Listed below are the work function and density of states near the Fermi level of 10 films with (110) faces. All values were calculated with r2SCAN using the unnamed code. Prior to these calculations, the structures had been relaxed with PBEsol.

```
crystal	crystal structure	film	work function (eV)	DOS within 0.2 eV of the Fermi level (states/eV per atom)
ZrTi2N3(110)	I4/mmm	8.7 Å	2.3	0.5
ZrHf4C5(110)	C2/m	12.3 Å	3.7	0.2
TiWSi2Ge2(110)	F222	6.2 Å	4.4	0.5
MnNi2Sn(110)	Heusler	6.3 Å	4.6	0.5
AgAu5(110)	–	8 Å, Au at the surface	4.8	0.3
Pd(110)	fcc	16.4 Å	4.8	2.1
AlNiCu(110)	I4mm	8.2 Å	4.9	0.5
Zn2NiPt(110)	–	9 Å, Ni at the surface	4.9	0.4
CoPd(110)	Pmmm	6.4 Å	4.9	0.8
Ti3SO5(110)	–	10 Å, S at the surface	6.0	0.1
```

The highest density of states near the Fermi level in the table is found for Pd(110) (2.1 states/eV per atom), the lowest for Ti3SO5(110) (0.1 states/eV per atom). For these crystals, the work function shows no clear dependence on the density of states near the Fermi level.